# Calculated ionisation energy, minimum direct gap and electron affinity of films that contain tin

Using VASP 6.6.1 with r2SCAN, the ionisation energy, minimum direct gap and electron affinity were calculated for 15 films that contain tin, and the table below gives the values. Prior to the calculations reported here, each structure was relaxed with PBEsol.

| crystal | crystal structure | film | ionisation energy (eV) | minimum direct gap (eV) | electron affinity (eV) |
|---|---|---|---|---|---|
| SnC(110) | zinc blende | 5.3 Å, H-capped | 4.83 | 2.84 | 2.3 |
| Zn2GeSn2O8(100) | C2/m | 5.2 Å | 7.44 | 2.77 | 4.7 |
| BaSnS2(010) | P2_1/c | 6.0 Å | 4.00 | 2.33 | 1.7 |
| SiSn(11-20) | P3m1 | 4.2 Å, H-capped | 5.13 | 2.22 | 2.9 |
| MgSnO2(010) | P2_1/m | 7.0 Å | 4.74 | 2.12 | 2.7 |
| SnO2(100) | P4_2/mnm | 11.9 Å | 8.46 | 2.01 | 6.5 |
| Si2GeSn(11-20) | R3m | 6.1 Å, H-capped | 4.90 | 1.66 | 3.2 |
| HfSnS4(110) | Imma | 10.2 Å | 6.46 | 1.41 | 5.1 |
| SnPbTeSe(11-20) | R3m | 4.4 Å | 4.77 | 1.36 | 3.5 |
| Si2Sn(010) | Imm2 | 6.1 Å, H-capped | 4.96 | 1.30 | 3.7 |
| GeSn(11-20) | R-3m | 6.5 Å, H-capped | 4.82 | 1.29 | 3.7 |
| Sn2SeS(100) | Pmn2_1 | 4.1 Å | 5.03 | 1.27 | 3.9 |
| Zr3Sn3Se2S10(110) | – | 8 Å, Se at the surface | 6.27 | 1.00 | 5.3 |
| Si3SnC4(11-20) | P3m1 | 8.0 Å | 5.18 | 0.76 | 4.5 |
| SnTe2(001) | Pa-3 | 14.9 Å | 4.30 | 0.61 | 3.9 |

The ionisation energy spans from 4.00 eV for BaSnS2(010) up to 8.46 eV for SnO2(100). Where the ionisation energy is higher, the electron affinity is mostly larger too.

Compared with SnTe2(001), SiSn(11-20) has the higher ionisation energy (5.13 eV against 4.30 eV). Even so, its electron affinity is smaller: 2.9 eV against 3.9 eV. Averaged over the 3 crystals that contain oxygen, the ionisation energy is 6.88 eV. For the remaining crystals the mean is 5.05 eV.